**Results for crystals of four elements: band gap and effective electron mass**

This table holds band gap and effective electron mass for 7 crystals of four elements. The values come from r2SCAN calculations run in GPAW.

| crystal | structure | band gap (eV) | electron mass (mₑ) |
|---|---|---|---|
| LaScTa2O8 | P2 | 4.45 | 2.376 |
| Ba2HfTiO6 | Pmm2 | 2.74 | 1.720 |
| CuAgC4N6 | Amm2 | 2.61 | 0.409 |
| NaCuH2S2 | Pccm | 2.03 | 0.412 |
| MgCu2SiSe4 | Pmn2_1 | 1.34 | 0.171 |
| Zn3CdTe2Se2 | Pm | 1.10 | 0.108 |
| CsSnI2Br | Imma | 0.44 | 0.085 |

LaScTa2O8 tops the table in band gap with 4.45 eV, while CsSnI2Br comes last with 0.44 eV. The band gap and the effective electron mass tend to rise together: a larger band gap usually comes with a larger effective electron mass. CuAgC4N6 and NaCuH2S2 go against this. The band gap is 2.61 eV for CuAgC4N6 and 2.03 eV for NaCuH2S2, while the effective electron mass is 0.409 mₑ for CuAgC4N6 and 0.412 mₑ for NaCuH2S2, so CuAgC4N6 has the smaller effective electron mass despite its larger band gap.